Below are calculated values for 14 crystals of two elements. The table gives the density and mean nearest-neighbour distance, computed with PET-OMat-S in UPET. The mean atomic mass is not a result of the calculations. It follows from the formula.

```
crystal	mean atomic mass (u)	density (g/cm³)	mean nearest-neighbour distance (Å)
MgO2 (I4_1/amd)	19	2.41	2.0331
Si7C (I-42m)	26	2.49	2.1044
Si5Sn3 (Pmm2)	62	4.02	2.4915
AlNi (P6/mmm)	43	5.06	2.4555
GeSn5 (P3m1)	111	5.33	2.7862
CdO (zinc blende)	64	6.24	2.2309
Nb2Te (P-3m1)	104	8.44	2.8343
SnPb (P4/nmm)	163	9.02	3.4026
CuMo (P4/nmm)	80	9.41	2.5781
Ni3Ag (Fm-3m)	71	9.42	2.5330
PtTe (wurtzite)	161	9.78	2.6125
Pd2Ge (P-62m)	95	10.26	2.5626
Fe3Pt (Cu3Au type)	91	11.53	2.6432
AgW4 (Fmmm)	169	17.04	2.7369
```

- At the top of the range in mean nearest-neighbour distance is SnPb, with 3.4026 Å. At the bottom is MgO2, with 2.0331 Å.
- The mean atomic mass and the mean nearest-neighbour distance tend to rise together. A higher mean atomic mass usually comes with a larger mean nearest-neighbour distance.
- Compare PtTe with Nb2Te. The mean atomic mass is 161 u for PtTe and 104 u for Nb2Te. The mean nearest-neighbour distance is 2.6125 Å for PtTe and 2.8343 Å for Nb2Te, so it is smaller for the crystal with the higher mean atomic mass.
- With almost equal mean atomic masses (163 u and 161 u), SnPb and PtTe still differ clearly in mean nearest-neighbour distance: 3.4026 Å against 2.6125 Å.